The values below are calculated with PBEsol in the unnamed plane-wave code and cover the substitution energy and maximum gap near the Fermi level of 17 point defects in crystals that contain phosphorus.

```
crystal        crystal structure                                                               defect  substitution energy (eV)  max. gap near the Fermi level (eV)
Zn2PHO5                      P-1                                           Al-doped, cell of 36 atoms                    -1.066                                3.37
MgGeP2                     I-42d                                           As-doped, cell of 32 atoms                     0.160                                1.27
KMgP                        Cmme  Ba-doped, −4.5% biaxial strain in the (110) plane, cell of 24 atoms                     0.245                                1.53
Ga5As3P2                     R3m                                           Sb-doped, cell of 40 atoms                     0.752                                0.60
Al3In3SbAs3P2               P31m                                           Zn-doped, cell of 36 atoms                     0.865                                0.68
Al4Ga4As5P3                   Pm                                           Cd-doped, cell of 32 atoms                     1.244                                0.97
Al2Ga4P5N                     C2                                           Si-doped, cell of 36 atoms                     1.349                                0.80
Ga5As4P                       Cm                                           Hg-doped, cell of 30 atoms                     1.483                                0.41
BaCd2P2                    P-3m1                                           Sn-doped, cell of 30 atoms                     1.601                                0.31
ZrP2S6                    P4_2/m                                           Sn-doped, cell of 36 atoms                     1.693                                1.46
CdSiP2                     I-42d                                           Ni-doped, cell of 32 atoms                     1.728                                0.69
Al4SbP3                       Cm                                           Ge-doped, cell of 32 atoms                     1.825                                0.46
Al2In5P7                     R3m                                           Hg-doped, cell of 42 atoms                     1.847                                0.91
Cu2AgPS4                  Pmn2_1                                           Sb-doped, cell of 32 atoms                     1.973                                0.49
Hg2SiGeP4                    I-4                                            C-doped, cell of 40 atoms                     2.485                                0.68
Al4Ga4As3P5                   Cm                                            C-doped, cell of 32 atoms                     2.571                                1.02
YPO4                    I4_1/amd                                            N-doped, cell of 36 atoms                     5.290                                4.63
```

No consistent trend links the substitution energy to the maximum gap near the Fermi level among the crystals listed. The substitution energy ranges from -1.066 eV for Al-doped Zn2PHO5 to 5.290 eV for N-doped YPO4. The energies given here are for neutral defects, with the pure elements as the source and sink of atoms.